## Gallium-doped crystals: maximum gap near the Fermi level and change in volume per atom

This table contains 14 gallium-doped crystals. Their maximum gap near the Fermi level and change in volume per atom were computed with PBEsol in VASP.

| crystal | crystal structure | defect | max. gap near the Fermi level (eV) | change in volume (%) |
|---|---|---|---|---|
| AlN | rock salt | Ga-doped, cell of 32 atoms | 3.7 | 0.92 |
| SiGeO4 | P-42_1m | Ga-doped, cell of 24 atoms | 3.1 | 1.03 |
| SnSiO4 | P-42_1m | Ga-doped, cell of 24 atoms | 2.4 | -2.29 |
| SiGe5N8 | F-43m | Ga-doped, cell of 28 atoms | 2.0 | 0.77 |
| SiGe3O8 | R-3 | Ga-doped, cell of 24 atoms | 1.8 | 1.02 |
| Cs2SiSe4 | C2/m | Ga-doped, cell of 28 atoms | 1.6 | -0.81 |
| Si2GeSn3N8 | Pm | Ga-doped, cell of 28 atoms | 1.5 | -2.57 |
| LiC | Immm | Ga-doped, cell of 32 atoms | 1.0 | 4.39 |
| MgZn2O3 | P3m1 | Ga-doped, cell of 36 atoms | 1.0 | 0.69 |
| Zn3Cd3Se2S4 | P3m1 | Ga-doped, cell of 36 atoms | 0.9 | -0.25 |
| AlCuTe2 | I-42d | Ga-doped, cell of 32 atoms | 0.9 | -0.06 |
| MgZnCdO3 | P2_1/m | Ga-doped, cell of 24 atoms | 0.8 | -0.57 |
| Zn2TeSe | P-4m2 | Ga-doped, cell of 32 atoms | 0.6 | 1.08 |
| CdTe | zinc blende | Ga-doped, cell of 32 atoms | 0.5 | 0.04 |

No consistent connection is found here between change in volume per atom and maximum gap near the Fermi level. The largest change in volume per atom in the table is found for Ga-doped LiC (4.39 %), the smallest for Ga-doped Si2GeSn3N8 (-2.57 %). Although the change in volume per atom is almost equal for Ga-doped SiGeO4 (1.03 %) and Ga-doped SiGe3O8 (1.02 %), the maximum gap near the Fermi level differs markedly, being 3.1 eV and 1.8 eV respectively.